Formation energy, density and volume per atom of crystals of space group R3m that contain germanium

The table below lists the formation energy, density and volume per atom of 12 crystals of space group R3m that contain germanium, as calculated with PET-OMat-S in UPET. The values of the mean atomic mass follow directly from the chemical formula and are not calculated results.

| crystal | formation energy (eV/atom) | density (g/cm³) | mean atomic mass (u) | volume per atom (Å³) |
|---|---|---|---|---|
| Si3Ge3C2 | 0.4369 | 4.2 | 40.77 | 16.166 |
| Si3Ge2PbC2 | 0.2308 | 5.6 | 57.59 | 16.931 |
| Si3Ge5Sn2 | 0.0842 | 4.6 | 68.48 | 24.984 |
| Si3Ge2 | 0.0221 | 3.5 | 45.90 | 21.617 |
| CuPdSi3Ge | -0.0032 | 5.6 | 54.48 | 16.212 |
| CuPdSi2Ge2 | -0.0063 | 6.1 | 61.90 | 16.781 |
| BeGeAs2 | -0.1253 | 4.7 | 57.87 | 20.394 |
| LiFe3Co3Si3Ge | -0.3275 | 6.5 | 46.20 | 11.806 |
| Ca4SiGe7 | -0.4721 | 4.0 | 58.07 | 24.275 |
| CsGeI3 | -0.9700 | 4.2 | 117.25 | 46.167 |
| CsGeBr3 | -1.2650 | 3.8 | 89.05 | 38.580 |
| CsGeCl3 | -1.5294 | 3.0 | 62.38 | 34.069 |

The volume per atom ranges from 11.806 Å³ for LiFe3Co3Si3Ge to 46.167 Å³ for CsGeI3. Crystals with a higher mean atomic mass mostly have a larger volume per atom as well. This does not hold for CuPdSi2Ge2 and Si3Ge2. The mean atomic mass of CuPdSi2Ge2 is higher (61.90 u against 45.90 u), but its volume per atom is smaller (16.781 Å³ against 21.617 Å³).